**Table of band gaps for crystals that contain oxygen**

The table below lists the calculated band gaps of 16 crystals that contain oxygen, obtained with AM05 in ABINIT 10.8.3. Structural relaxation was not part of these runs: it had been done before with PBE. Keep in mind that the mean atomic mass follows from the formula alone.

| crystal | band gap (eV) | mean atomic mass (u) |
|---|---|---|
| WO3 (P4/nmm) | 0.554 | 58.0 |
| Mg3HgO4 (Cmmm) | 0.642 | 42.2 |
| Ge3SnO8 (Cmmm) | 0.835 | 38.7 |
| GeO2 (rutile) | 1.145 | 34.9 |
| ZnIn2O4 (spinel) | 1.149 | 51.3 |
| SnO2 (I4_1/amd) | 1.210 | 50.2 |
| MgZn2O3 (P3m1) | 1.259 | 33.8 |
| AuHO2 (Pmn2_1) | 1.261 | 57.5 |
| ZrSiO4 (Cmmm) | 1.338 | 30.6 |
| HfTeO4 (Cmmm) | 1.386 | 61.7 |
| LuNbO4 (P-4m2) | 1.431 | 55.3 |
| BaTiO3 (cubic perovskite) | 1.682 | 46.6 |
| HfTiPb2O6 (P4/mmm) | 1.704 | 73.7 |
| BaCaTi2O6 (P4/mmm) | 1.784 | 36.9 |
| TiO2 (P3_121) | 3.341 | 26.6 |
| YAlO3 (R-3c) | 5.055 | 32.8 |

Reading down the column, YAlO3 has the largest band gap, 5.055 eV, and WO3 the smallest, 0.554 eV. Comparing band gap with mean atomic mass row by row, no consistent pattern appears. Both BaTiO3 and HfTiPb2O6 have close values of band gap (1.682 eV and 1.704 eV), yet BaTiO3 has a mean atomic mass of 46.6 u and HfTiPb2O6 one of 73.7 u.